## Substitution energy and density of states near the Fermi level of zirconium-doped crystals

The table gives the substitution energy and density of states near the Fermi level calculated for 10 zirconium-doped crystals. The calculations were performed with the unnamed code at the PBEsol level.

```
crystal,crystal structure,defect,substitution energy (eV),DOS within 0.4 eV of the Fermi level (states/eV per atom)
HfN,rock salt,"Zr-doped, cell of 54 atoms",-0.15,0.28
La,fcc,"Zr-doped, cell of 36 atoms",0.49,1.60
Ti,P6/mmm,"Zr-doped, cell of 36 atoms",0.26,1.17
ThAu,Cmcm,"Zr-doped, cell of 24 atoms",0.41,0.98
NbB2,P6/mmm,"Zr-doped, cell of 24 atoms",-0.87,0.32
Hf4Co7Ge6,Im-3m,"Zr-doped, cell of 34 atoms",-0.12,0.52
NbSi2,P6_422,"Zr-doped, cell of 27 atoms",0.06,0.31
Ti2Cu,I4/mmm,"Zr-doped, cell of 27 atoms",0.17,0.77
NbIr,P4/mmm,"Zr-doped, cell of 32 atoms",-0.31,0.83
HfNbCN,R3m,"Zr-doped, cell of 28 atoms",-1.03,0.30
```

The substitution energy ranges from -1.03 eV for Zr-doped HfNbCN to 0.49 eV for Zr-doped La. A tendency for the density of states near the Fermi level to be higher in crystals whose substitution energy is higher can be seen in the table. An exception is found for Zr-doped NbSi2 and Zr-doped NbIr. The substitution energy of Zr-doped NbSi2 is higher (0.06 eV against -0.31 eV), yet its density of states near the Fermi level is lower (0.31 states/eV per atom against 0.83 states/eV per atom). For the 4 crystals that contain niobium, the substitution energy averages -0.54 eV, against 0.18 eV for all other entries.

The defects are considered in the neutral state, with energies given for exchange of atoms with the pure elements.